The table lists the effective electron mass and electronic permittivity of 12 crystals that contain oxygen. All values were calculated with PBEsol in VASP.

| crystal | structure | electron mass (mₑ) | electronic relative permittivity |
|---|---|---|---|
| WPbO4 | I4_1/a | 0.967 | 5.12 |
| LaAlO3 | P2_1/m | 0.550 | 3.74 |
| BaSiO3 | Amm2 | 0.425 | 3.82 |
| Ti2GeSnO8 | Immm | 0.570 | 5.88 |
| ZrTiPb2O6 | Imm2 | 0.812 | 6.90 |
| TaAgO3 | cubic perovskite | 0.323 | 6.75 |
| ZnSO4 | I-4 | 0.587 | 2.41 |
| Ba2TaBiO6 | Pmm2 | 1.126 | 4.84 |
| Mg2Al3GaO8 | R-3m | 0.347 | 3.24 |
| AgReO4 | I4_1/a | 0.934 | 5.33 |
| SnO2 | P6_222 | 0.357 | 3.06 |
| TaInO4 | P2/c | 1.019 | 4.94 |

The effective electron mass does not predict the electronic permittivity here. No clear tendency is visible. The electronic permittivity is highest for ZrTiPb2O6, 6.90, and lowest for ZnSO4, 2.41.